# Maximum shift of a host atom and outward shift of the neighbours across point defects in crystals that contain arsenic

Calculated maximum shift of a host atom and outward shift of the neighbours for 7 point defects in crystals that contain arsenic. Method: PBEsol. Code: unnamed code.

```
crystal        crystal structure                                             defect  max. shift of a host atom (Å)  mean outward shift of neighbours (Å)
Ga5As4P                       Cm   P-on-As antisite (site 2 of 4), cell of 30 atoms                            0.1                                −0.066
Li2Mg2BiAs                  Pmm2         Mg vacancy (3-fold site), cell of 35 atoms                            0.2                                 0.113
TiAsCl                         –                Cl vacancy, sheet, cell of 35 atoms                            0.3                                 0.286
Cd2AsPSe6                      –  Cd vacancy (site 2 of 2), sheet, cell of 29 atoms                            0.3                                −0.021
Al4In3As7                    R3m         As vacancy (site 5 of 7), cell of 41 atoms                            0.5                                −0.366
LiAuAsCl                    Pmmn                Au-on-Cl antisite, cell of 32 atoms                            0.7                                 0.116
Al5Ga2InAs2P6                 P1          P vacancy (site 3 of 6), cell of 31 atoms                            1.0                                −0.010
```

The P vacancy in Al5Ga2InAs2P6 has the largest maximum shift of a host atom in the table, 1.0 Å. The P-on-As antisite in Ga5As4P has the smallest, 0.1 Å. Sorting by maximum shift of a host atom says little about outward shift of the neighbours here.